# Calculated band gaps of crystals that contain oxygen

Below we give the band gaps for 9 crystals that contain oxygen, as calculated with G0W0@LDA in ABINIT. Before computing these values, we optimize the structures with PBEsol. We obtain the mean atomic mass from the chemical formula, not from the calculations.

| crystal | structure | mean atomic mass (u) | band gap (eV) |
|---|---|---|---|
| MgO | zinc blende | 20.15 | 6.131 |
| TiSiO4 | I-4 | 23.32 | 7.253 |
| MgTiO3 | R3m | 24.03 | 3.675 |
| ZrSiO4 | F-43m | 30.55 | 7.277 |
| ZrTiO4 | P-4m2 | 33.85 | 3.907 |
| SrTiO3 | Amm2 | 36.70 | 3.497 |
| SrTiO3 | R3m | 36.70 | 3.534 |
| CaHfO3 | cubic perovskite | 53.31 | 5.565 |
| ScBiO3 | P3m1 | 60.39 | 2.265 |

The band gap ranges from 2.265 eV for ScBiO3 to 7.277 eV for ZrSiO4. The band gap and the mean atomic mass run in opposite directions: where the band gap is larger, the mean atomic mass is usually lower. The trend does not hold for ZrSiO4 and MgO. Although the band gap of ZrSiO4 is larger (7.277 eV against 6.131 eV), its mean atomic mass is higher (30.55 u against 20.15 u).